**Minimum direct gap, effective hole mass, lattice parameter a and c-axis lattice thermal conductivity at 300 K for a set of crystals of space group P3m1 that contain phosphorus**

The table lists the minimum direct gap, effective hole mass, lattice parameter a and c-axis lattice thermal conductivity at 300 K of 11 crystals of space group P3m1 that contain phosphorus, calculated with r2SCAN in the unnamed plane-wave code.

| crystal | minimum direct gap (eV) | hole mass (mₑ) | a (Å) | c-axis lattice thermal conductivity at 300 K (W/(m K)) |
|---|---|---|---|---|
| GaB2P3 | 1.51 | 0.3 | 3.4131 | 51 |
| Al6As5P | 2.27 | 0.4 | 3.9817 | 38 |
| AlGaIn4P6 | 1.08 | 0.3 | 4.0605 | 24 |
| Al3SbAsP | 1.14 | 0.3 | 4.0805 | 24 |
| AlGaSbP | 0.69 | 0.2 | 4.0857 | 24 |
| Ga6As5P | 1.05 | 0.2 | 3.9678 | 23 |
| AlIn5As3P3 | 0.79 | 0.2 | 4.1958 | 17 |
| AlGa5As2P4 | 1.32 | 0.2 | 3.9036 | 17 |
| Al6Sb2AsP3 | 1.03 | 0.3 | 4.0560 | 14 |
| Ga2In4As3P3 | 0.40 | 0.1 | 4.1421 | 13 |
| Al6SbP5 | 0.81 | 0.3 | 3.9415 | 12 |

In general, the effective hole mass is larger where the minimum direct gap is larger. Compared with Al6SbP5, AlGa5As2P4 has a larger minimum direct gap (1.32 eV against 0.81 eV) and nevertheless a smaller effective hole mass (0.2 mₑ against 0.3 mₑ). The 3 crystals that contain indium have a mean minimum direct gap of 0.76 eV, compared with 1.23 eV for the others.